Below are estimated Vickers hardness, maximum zone-centre phonon frequency without LO shift and bulk modulus of 8 crystals that contain aluminium, all computed with SevenNet-0 in SevenNet.

| crystal | structure | estimated Vickers hardness (GPa) | max. phonon at Γ, no LO shift (cm⁻¹) | bulk modulus (GPa) |
|---|---|---|---|---|
| Al4AsP3 | P-43m | 5 | 383.1 | 86.3 |
| Al3As2P | I-4m2 | 5 | 393.1 | 76.7 |
| Al4SbAs2P | R3m | 4 | 416.4 | 65.2 |
| AlGa2SbP2 | P3m1 | 4 | 379.8 | 65.2 |
| Al2Ga5SbAs6 | R3m | 4 | 329.8 | 55.1 |
| AlIn2SbAs2 | Imm2 | 3 | 303.4 | 46.1 |
| GaAlSb2 | R3m | 3 | 280.5 | 45.2 |
| Al2In4Sb5P | P3m1 | 2 | 309.1 | 42.4 |

The bulk modulus is highest for Al4AsP3, at 86.3 GPa, and lowest for Al2In4Sb5P, at 42.4 GPa. The estimated Vickers hardness is mostly higher where the bulk modulus is higher.